Substitution energy, distance to the site's neighbours and change in volume per atom of point defects in crystals that contain germanium

This brief collects calculated values of substitution energy, distance to the site's neighbours and change in volume per atom for 10 point defects in crystals that contain germanium. All calculations were done with PET-OMat-S in UPET.

| crystal | crystal structure | defect | substitution energy (eV) | mean distance to neighbours (Å) | change in volume (%) |
|---|---|---|---|---|---|
| Si8Ge3Sn | P3m1 | P-doped, cell of 36 atoms | 0.3 | 2.39 | -0.266 |
| SrLi2HfGe2 | P-62m | As-doped, cell of 36 atoms | -0.9 | 2.63 | -0.210 |
| Si5Ge | P-3m1 | In-doped, cell of 48 atoms | 1.3 | 2.53 | 1.090 |
| Si3Ge | Pmc2_1 | Sb-doped, cell of 32 atoms | 0.8 | 2.60 | 1.510 |
| WSiGe | Cmmm | Sb-doped, cell of 36 atoms | 1.9 | 2.79 | 1.955 |
| Si15Ge | Amm2 | In-doped, cell of 32 atoms | 1.3 | 2.53 | 2.086 |
| PdIrGe | P4/nmm | Pb-doped, cell of 24 atoms | 1.6 | 2.71 | 2.409 |
| Si6Ge5C | Pmm2 | In-doped, cell of 24 atoms | -0.3 | 2.54 | 3.077 |
| Ca2ZnGe3H2 | Pm | Rb-doped, cell of 32 atoms | 1.8 | 2.67 | 3.733 |
| GeO2 | Pbcn | Nb-doped, cell of 24 atoms | -1.9 | 2.03 | 4.471 |

At 1.9 eV, the substitution energy of Sb-doped WSiGe is the highest in the set. At the other end is Nb-doped GeO2, with -1.9 eV. On the whole, the distance to the site's neighbours and the substitution energy rise together: a larger distance to the site's neighbours mostly goes with a higher substitution energy. One exception is As-doped SrLi2HfGe2. Its distance to the site's neighbours of 2.63 Å is larger than the 2.53 Å of In-doped Si5Ge, but its substitution energy, -0.9 eV, is lower than that of In-doped Si5Ge, 1.3 eV. The distance to the site's neighbours of In-doped Si15Ge, 2.53 Å, is close to the 2.54 Å of In-doped Si6Ge5C. Their values of the substitution energy are well apart, 1.3 eV and -0.3 eV. All defects are taken as neutral. Their energies refer to atoms exchanged with the pure elements.